Computed mean nearest-neighbour distance, electron affinity and minimum direct gap of selected films that contain fluorine

This section collects mean nearest-neighbour distance, electron affinity and minimum direct gap for 7 films that contain fluorine. All values are my own PBE results from VASP.

\begin{tabular}{lrrrrr}
\hline
crystal & crystal structure & film & mean nearest-neighbour distance (Å) & electron affinity (eV) & minimum direct gap (eV) \\
\hline
LiAgF2(110) & I-42d & 5.5 Å & 1.9011 & 3.87 & 2.381 \\
MgF2(101) & rutile & 10.3 Å & 1.9723 & 2.40 & 5.949 \\
LuF3(10-10) & P-3m1 & 6.7 Å & 2.1540 & 2.03 & 7.119 \\
Mg3Br4F2(100) & I4/mmm & 7.8 Å & 2.2767 & 3.47 & 3.867 \\
Ca2BrF3(111) & – & 13 Å, Br at the surface & 2.4690 & 3.20 & 4.312 \\
BaClF(100) & P4/nmm & 6.6 Å & 2.7486 & 1.25 & 4.758 \\
CsRbF2(11-20) & R-3m & 6.3 Å & 2.8613 & 1.10 & 3.867 \\
\hline
\end{tabular}

At the top end of mean nearest-neighbour distance is CsRbF2(11-20) with 2.8613 Å. At the bottom end is LiAgF2(110) with 1.9011 Å. I see a general tendency for the electron affinity to decrease as the mean nearest-neighbour distance increases. Mg3Br4F2(100) and MgF2(101) go against this: Mg3Br4F2(100) has the larger mean nearest-neighbour distance of the two (2.2767 Å against 1.9723 Å), yet its electron affinity is larger (3.47 eV against 2.40 eV).